Calculated values of mean nearest-neighbour distance, minimum direct gap, surface energy and ionisation energy for films that contain magnesium

The table lists 14 films that contain magnesium together with their mean nearest-neighbour distance, minimum direct gap, surface energy and ionisation energy, calculated with r2SCAN in VASP 6.6.1.

| crystal | crystal structure | film | mean nearest-neighbour distance (Å) | minimum direct gap (eV) | surface energy (J/m²) | ionisation energy (eV) |
|---|---|---|---|---|---|---|
| Mg2Ge(111) | antifluorite | 3.7 Å | 2.7052 | 1.0 | 0.698 | 3.6 |
| Mg5ZnO6(010) | Cmmm | 6.3 Å | 2.0909 | 4.0 | 1.081 | 4.5 |
| LiMgAs(110) | half-Heusler | 11.0 Å | 2.6173 | 1.9 | 0.761 | 4.8 |
| Mg2SeS(100) | Pmmn | 5.6 Å | 2.5574 | 1.0 | 1.057 | 4.8 |
| MgBe2As2(11-20) | P-3m1 | 7.5 Å | 2.3198 | 1.6 | 0.755 | 5.0 |
| Mg2PCl(11-20) | P-6m2 | 9.0 Å | 2.5663 | 2.4 | 0.239 | 5.2 |
| MgPbSeS(11-20) | P-6m2 | 9.9 Å | 2.6605 | 1.4 | 0.444 | 5.3 |
| MgO(001) | rock salt | 10.4 Å | 2.0909 | 4.3 | 1.104 | 5.4 |
| MgHg2Te3(100) | I-4m2 | 4.6 Å | 2.7535 | 1.7 | 0.186 | 5.5 |
| MgGeO2(001) | Pnma | 10.1 Å | 1.8896 | 2.3 | 0.524 | 5.6 |
| MgHgTe2(11-20) | R3m | 9.2 Å | 2.7623 | 1.6 | 0.258 | 5.6 |
| MgZnO2(11-20) | P3m1 | 9.8 Å | 1.9277 | 2.6 | 1.360 | 5.9 |
| MgInBr3(001) | Pnma | 22.7 Å | 2.7393 | 2.6 | 0.076 | 5.9 |
| MgTi2O5(001) | Cmcm | 5.0 Å | 1.8150 | 3.5 | 1.480 | 6.2 |

Crystals with a larger mean nearest-neighbour distance tend to have a lower surface energy. A counterexample is provided by Mg2SeS(100) and MgGeO2(001). The mean nearest-neighbour distance is 2.5574 Å for Mg2SeS(100) and 1.8896 Å for MgGeO2(001), so that of Mg2SeS(100) is larger. The surface energy is 1.057 J/m² for Mg2SeS(100) and 0.524 J/m² for MgGeO2(001), so that of Mg2SeS(100) is higher.

A further exception is Mg2Ge(111), whose mean nearest-neighbour distance of 2.7052 Å is larger than the 2.5663 Å of Mg2PCl(11-20), while its surface energy of 0.698 J/m² is higher than that of Mg2PCl(11-20) (0.239 J/m²). With almost equal mean nearest-neighbour distance, at 2.7052 Å for Mg2Ge(111) and 2.7393 Å for MgInBr3(001), the two crystals differ distinctly in surface energy, at 0.698 J/m² and 0.076 J/m² respectively. With respect to the mean nearest-neighbour distance, the extremes are MgHgTe2(11-20) at 2.7623 Å and MgTi2O5(001) at 1.8150 Å.